Formation energy and density of states near the Fermi level, calculated for crystals of space group Pmm2 that contain gallium

For each of 9 crystals of space group Pmm2 that contain gallium, the table gives the formation energy and density of states near the Fermi level as calculated with PBE in Quantum ESPRESSO.

```
crystal    formation energy (eV/atom)  DOS within 0.2 eV of the Fermi level (states/eV per atom)
GaNi6Bi                         -0.03                                                        0.8
Zn3Ga2Pt3                       -0.37                                                        0.4
GaInBiP                         -0.05                                                        0.1
Ta3Cr3Ga2                        0.04                                                        0.8
GaInSbN                          0.12                                                        0.3
Ga2Cd3Pt3                       -0.25                                                        0.3
V3Cr3Ga2                        -0.11                                                        1.0
Ga3InSbP3                       -0.26                                                        0.0
Mg3Ga2Pt3                       -0.50                                                        0.4
```

- The formation energy does not follow the density of states near the Fermi level in any clear way here.
- The 3 crystals that contain indium have a mean density of states near the Fermi level of 0.1 states/eV per atom, against 0.6 states/eV per atom for the others.
- Of all the entries, V3Cr3Ga2 has the highest density of states near the Fermi level, at 1.0 states/eV per atom. The lowest density of states near the Fermi level, 0.0 states/eV per atom, is found for Ga3InSbP3.